Calculations with PBEsol in VASP 6.6.1 gave the mean nearest-neighbour distance and electronic permittivity of the 16 crystals that contain aluminium listed here. Mean atomic masses were taken from the composition given by each formula and were not part of the calculated results. Whether every one of these crystals can be made was not shown by these calculations. Some of them exist only on paper.

| crystal | mean atomic mass (u) | mean nearest-neighbour distance (Å) | electronic relative permittivity |
|---|---|---|---|
| CaAlSnBO6 (R3) | 29.26 | 1.682 | 3.4 |
| Al5AsP4 (I-4) | 33.37 | 2.377 | 8.6 |
| Al3Ga2B3N8 (Pm) | 22.80 | 1.702 | 5.2 |
| Al2GaAsP2 (Imm2) | 43.43 | 2.385 | 9.6 |
| AlHO2 (Pnnm) | 15.00 | 1.387 | 3.3 |
| AlB4P4N (R3m) | 20.81 | 1.878 | 8.6 |
| Al4GaAs3P2 (I-4m2) | 46.44 | 2.415 | 9.6 |
| Ga3AlN4 (Amm2) | 36.52 | 1.918 | 5.5 |
| Al6AsP5 (P3m1) | 32.64 | 2.374 | 8.5 |
| TaAlO4 (P2/c) | 45.32 | 1.901 | 4.6 |
| Sc3AlN4 (P-6m2) | 27.23 | 2.092 | 7.2 |
| AlGaO3 (Pm) | 28.94 | 1.895 | 3.8 |
| Al2InF9 (P-3m1) | 28.31 | 1.829 | 2.0 |
| ZnAlGaO4 (Imma) | 32.30 | 1.937 | 3.8 |
| LuAlP2 (P3m1) | 65.97 | 2.433 | 8.4 |
| LaAlO3 (I4/mcm) | 42.78 | 2.022 | 4.8 |

The crystals with the larger mean nearest-neighbour distance generally also had the higher electronic permittivity. Compared with AlB4P4N, LaAlO3 had a larger mean nearest-neighbour distance, 2.022 Å against 1.878 Å, but a lower electronic permittivity, 4.8 against 8.6, contrary to the tendency. With a mean nearest-neighbour distance of 1.878 Å, AlB4P4N was close to TaAlO4 (1.901 Å), but its electronic permittivity of 8.6 differed clearly from the 4.6 of TaAlO4.